Using MACE with MACE-MPA-0+D3(BJ), the maximum zone-centre phonon frequency without LO shift, Young's modulus and volume per atom were calculated for 15 crystals that contain aluminium, and the results are gathered in the table. Unlike the other columns, the mean atomic mass comes from the formula alone rather than from the calculations.

```
crystal             structure  max. phonon at Γ, no LO shift (cm⁻¹)  Young's modulus (GPa)  volume per atom (Å³)  mean atomic mass (u)
Al8Te3Se3S2              P3m1                                408.27                   36.8                 26.04                  56.2
AlCd2CuTe4              I-42m                                283.90                   39.6                 30.95                 103.2
AlGaIn2Se6              P-6m2                                335.57                   42.9                 24.36                  80.0
LaAl2BiO6               P-3m1                                820.95                   80.4                 13.13                  49.8
Al2BSbAs2                  Cm                                440.52                   81.4                 20.90                  56.1
AlGaIn2S6               P-6m2                                432.56                   86.2                 20.59                  51.9
AlGaS3                    R32                                378.14                   97.8                 17.64                  38.6
Al3InO6                    Cm                                866.02                  129.9                 10.87                  29.2
ScAlAg2O4               P-6m2                                661.77                  147.8                 12.53                  44.0
Al2GaIn3N6               P3m1                                768.07                  156.3                 13.16                  46.0
ZnAl2SnO6               P-3m1                                806.34                  161.3                 11.16                  33.4
LaScAl2O6               P-3m1                                799.18                  167.8                 11.75                  33.4
ScAl3O6                   R-3                                701.41                  263.2                 10.15                  22.2
LaYAl2O6               P4/mmm                                765.21                  319.2                 10.47                  37.8
YAlO3        cubic perovskite                                776.50                  337.0                 10.01                  32.8
```

The highest Young's modulus in the table belongs to YAlO3 (337.0 GPa), and the lowest to Al8Te3Se3S2 (36.8 GPa). There is a general trend for the Young's modulus to be lower where the volume per atom is larger.

AlGaIn2S6 does not fit this tendency: its volume per atom is larger than that of LaAl2BiO6 (20.59 Å³ against 13.13 Å³), yet its Young's modulus is higher (86.2 GPa against 80.4 GPa). On average, the Young's modulus comes to 200.8 GPa for the 8 crystals that contain oxygen and to 77.3 GPa for the others.